We begin with a table of 12 crystals that contain calcium. It shows the Debye temperature, shear modulus and mean nearest-neighbour distance of each crystal, calculated in MACE 0.3.16 with MACE-MPA-0+D3(BJ).

| crystal | structure | elastic Debye temperature (K) | shear modulus (GPa) | mean nearest-neighbour distance (Å) |
|---|---|---|---|---|
| CaO | rock salt | 664.8 | 79.33 | 2.3926 |
| Ca2TiSnO6 | R3 | 514.0 | 57.79 | 2.0452 |
| Ca2PtO4 | Pbam | 418.5 | 54.77 | 2.1325 |
| Ca3GeO | Pm-3m | 453.7 | 48.01 | 2.5568 |
| NaCa2LiSi2H2O8 | P1 | 603.3 | 45.59 | 1.6130 |
| Ca2Al7GaO14 | P1 | 540.2 | 43.74 | 1.8082 |
| Ca3Ag3AsP2 | P-6 | 345.4 | 43.09 | 2.7562 |
| SrCa2Se3 | P-3m1 | 312.7 | 33.52 | 2.9831 |
| Ba5CaSb2N2 | I4/mmm | 225.4 | 24.79 | 2.8452 |
| CaMg2Bi2 | P-3m1 | 213.9 | 22.82 | 2.9791 |
| Ba2Ca2BiAsS | I4mm | 199.3 | 17.80 | 2.9598 |
| Ca3SiS | Imma | 312.1 | 17.54 | 2.7292 |

- Of the crystals in the table, CaO has the highest shear modulus, 79.33 GPa, and Ca3SiS has the lowest, 17.54 GPa.
- In most cases, a crystal whose shear modulus is higher also has a Debye temperature that is higher.
- The trend does not hold for Ca2PtO4 and Ca2Al7GaO14. Although the shear modulus of Ca2PtO4 is higher (54.77 GPa compared with 43.74 GPa), its Debye temperature of 418.5 K is lower than the 540.2 K of Ca2Al7GaO14.